The table covers 7 crystals that contain tellurium. For each one it lists the formation energy, minimum direct gap, mean nearest-neighbour distance and effective hole mass, as calculated in VASP with r2SCAN.

| crystal | formation energy (eV/atom) | minimum direct gap (eV) | mean nearest-neighbour distance (Å) | hole mass (mₑ) |
|---|---|---|---|---|
| ZnCd2Hg2Te5 (R3m) | -0.40 | 0.355 | 2.7849 | 0.088 |
| Rb6SbPTe8 (Amm2) | -0.79 | 0.648 | 2.9751 | 1.465 |
| Pb4Te2SeS (Pmm2) | -0.57 | 0.703 | 3.0668 | 0.125 |
| Cd5Te4S (R3m) | -0.58 | 0.719 | 2.7482 | 0.224 |
| Mg2Cd2Te3S (Pmm2) | -0.89 | 1.625 | 2.6507 | 0.575 |
| CdPbTe2 (R3m) | -0.40 | 1.665 | 2.9136 | 0.492 |
| Ca4Te3Se (P-4m2) | -1.75 | 3.077 | 2.9828 | 1.468 |

- Here effective hole mass and formation energy tend to go in opposite directions: where the effective hole mass is larger, the formation energy is mostly lower.
- CdPbTe2 and Pb4Te2SeS run against this: CdPbTe2 has the larger effective hole mass (0.492 mₑ against 0.125 mₑ), yet its formation energy is higher (-0.40 eV/atom against -0.57 eV/atom).
- Among the crystals that contain cadmium, of which there are 4, the formation energy averages -0.57 eV/atom. The rest of the table averages -1.04 eV/atom.